Using PBEsol as implemented in VASP, we computed the distance to the site's neighbours, maximum gap near the Fermi level and change in volume per atom of 11 point defects in crystals that contain indium, and the table shows them side by side.

| crystal | crystal structure | defect | mean distance to neighbours (Å) | max. gap near the Fermi level (eV) | change in volume (%) |
|---|---|---|---|---|---|
| Sc3InN4 | Pmmm | Ga-doped, cell of 32 atoms | 2.21 | 0.586 | −1.593 |
| InAlSb2 | R3m | Si-doped, cell of 28 atoms | 2.50 | 0.512 | −2.019 |
| AlGa2In3N6 | Cm | 16.7% C | 2.07 | 0.423 | 1.494 |
| Al3Ga2InAs6 | Pm | Zn-doped, cell of 24 atoms | 2.45 | 0.750 | −0.441 |
| Al3InAs4 | Cm | 16.7% Zn | 2.45 | 1.080 | −0.567 |
| Ga2InN3 | P3m1 | Al-doped, cell of 36 atoms | 1.93 | 0.354 | −0.416 |
| InAlN2 | P3m1 | 11.1% Cd | 2.19 | 0.464 | −0.377 |
| AlInCdO4 | R3m | 6.25% Cl, +1.5% biaxial strain in the (0001) plane | 2.29 | 0.556 | 4.194 |
| AlIn4P5 | I-4 | Ge-doped, cell of 30 atoms | 2.58 | 0.898 | 0.822 |
| AlInP2 | P-4m2 | Ge-doped, cell of 32 atoms | 2.42 | 0.687 | 0.291 |
| MgZn2In2O6 | R3m | 16.7% N | 2.07 | 0.551 | −1.130 |

Sorting the table by distance to the site's neighbours reveals a broad trend: crystals with a larger distance to the site's neighbours mostly have a larger maximum gap near the Fermi level too. The rule does not hold for every pair. Si-doped InAlSb2 has a larger distance to the site's neighbours than Ga-doped Sc3InN4 (2.50 Å against 2.21 Å), yet a smaller maximum gap near the Fermi level (0.512 eV against 0.586 eV). Those that contain aluminium, 8 in all, reach a mean distance to the site's neighbours of 2.37 Å, while the remaining crystals average 2.07 Å.